### Change in volume per atom and distance to the site's neighbours for a set of point defects in crystals that contain aluminium

The table below gives the change in volume per atom and distance to the site's neighbours of 14 point defects in crystals that contain aluminium, calculated with PET-OMAD-S in UPET.

```
crystal      crystal structure                      defect  change in volume (%)  mean distance to neighbours (Å)
Al3InSb4                 P-43m                    12.5% Ge                 -2.24                            2.517
LaYAl2O6                  Imm2  Sc-doped, cell of 40 atoms                 -1.80                            2.575
Al2GaInAs3P               Amm2  Hg-doped, cell of 32 atoms                  1.07                            2.575
GaAlP2                     R3m                    14.3% Si                 -0.73                            2.282
Al3Ga2InN6                  Cm  Si-doped, cell of 24 atoms                 -1.85                            1.787
Ga3AlAs4                  Pmm2                    8.33% Si                 -0.50                            2.394
AlCu3                     Pmmn                    12.5% Zn                 -0.18                            2.567
Mg16ScAl12               I-43m  Sn-doped, cell of 29 atoms                  0.69                            3.265
NbAl2Ni                  I-4m2                      20% Ta                 -0.13                            2.725
AlInSbAs                   R3m                    14.3% Se                  0.41                            2.813
AlRh                 CsCl type  Cu-doped, cell of 32 atoms                 -0.06                            2.570
Al5CuWMo                P4/mmm  Sn-doped, cell of 32 atoms                  1.69                            2.861
Al7GaSb4As4                 Cm                      25% Sn                  0.23                            2.657
Al6Cu3IrRu4               Amm2                    8.33% Sn                  2.22                            2.577
```

- The distance to the site's neighbours and the change in volume per atom tend to rise together: crystals with a larger distance to the site's neighbours mostly show a larger change in volume per atom.
- This does not hold for NbAl2Ni with 20% Ta and Hg-doped Al2GaInAs3P. The distance to the site's neighbours of NbAl2Ni with 20% Ta is larger, at 2.725 Å against 2.575 Å, but its change in volume per atom is smaller, at -0.13 % against 1.07 %.
- Comparing Sn-doped Mg16ScAl12 with Al6Cu3IrRu4 with 8.33% Sn gives a further counterexample: the distance to the site's neighbours is 3.265 Å for Sn-doped Mg16ScAl12 and 2.577 Å for Al6Cu3IrRu4 with 8.33% Sn, whereas the change in volume per atom is 0.69 % for Sn-doped Mg16ScAl12 and 2.22 % for Al6Cu3IrRu4 with 8.33% Sn, so the change in volume per atom of Sn-doped Mg16ScAl12 is smaller despite its larger distance to the site's neighbours.